Quantum ESPRESSO calculations at the PBEsol level were carried out for 7 crystals of space group Pnma, and the resulting formation energy and minimum direct gap are tabulated below. The column of mean atomic masses is taken from the formulas and does not stem from the calculations.

```
crystal  formation energy (eV/atom)  mean atomic mass (u)  minimum direct gap (eV)
LiMgPO4                      -2.637                    18                     5.57
Y2ZrO5                       -3.581                    44                     3.94
BaGaBO4                      -2.492                    40                     3.77
CsSeCN                       -0.336                    59                     3.75
CdTiO3                       -2.325                    42                     2.20
ZrGeO3                       -2.413                    42                     2.17
CrPbO4                       -1.704                    54                     1.93
```

Of all entries, the minimum direct gap is largest for LiMgPO4 (5.57 eV) and smallest for CrPbO4 (1.93 eV). The minimum direct gap is mostly smaller where the formation energy is higher. An exception is formed by CsSeCN and ZrGeO3: the formation energy of CsSeCN (-0.336 eV/atom) is higher than that of ZrGeO3 (-2.413 eV/atom), yet its minimum direct gap (3.75 eV) is larger than that of ZrGeO3 (2.17 eV).